### Poisson's ratio and Debye temperature for a set of crystals of four elements

For 11 crystals of four elements, we calculated the Poisson's ratio and Debye temperature with MACE-MPA-0, using MACE. The results are collected in the table. The mean atomic mass in the table is not a result of the calculations. It follows directly from the chemical formula.

| crystal | structure | Poisson's ratio | mean atomic mass (u) | elastic Debye temperature (K) |
|---|---|---|---|---|
| Zr2Si3GeN8 | C2/m | 0.28 | 32.2 | 717.30 |
| ScAl3Cu2O8 | R-3m | 0.31 | 27.2 | 608.37 |
| Ti2Mo2Si5Ge3 | Amm2 | 0.19 | 53.8 | 593.97 |
| KScNb2O6 | Amm2 | 0.32 | 36.6 | 488.79 |
| MgZnCdO3 | C2/m | 0.33 | 41.7 | 435.36 |
| Mn2FeCu4Pt | Pmm2 | 0.32 | 76.9 | 349.61 |
| SrHfRu2Si2 | P4mm | 0.30 | 87.4 | 290.52 |
| La2TeSO2 | Aem2 | 0.34 | 78.2 | 270.05 |
| HfTaNbRu3 | P4mm | 0.39 | 125.9 | 246.29 |
| GaIn4Sb4N | Cm | 0.32 | 103.0 | 194.49 |
| In4AuPdSb4 | C222 | 0.40 | 125.0 | 128.31 |

Of all crystals in the table, In4AuPdSb4 has the highest Poisson's ratio (0.40), and Ti2Mo2Si5Ge3 has the lowest Poisson's ratio (0.19). The Debye temperature and the Poisson's ratio tend to move in opposite directions in this table, although not every pair of crystals follows the pattern. One exception is KScNb2O6, whose Debye temperature of 488.79 K is higher than the 290.52 K of SrHfRu2Si2, whilst its Poisson's ratio, 0.32, is higher than 0.30. The 3 crystals that contain silicon have a mean Poisson's ratio of 0.26, the others one of 0.34.

Keep in mind that these results do not show whether every crystal here can actually be made, and some are known only from calculations.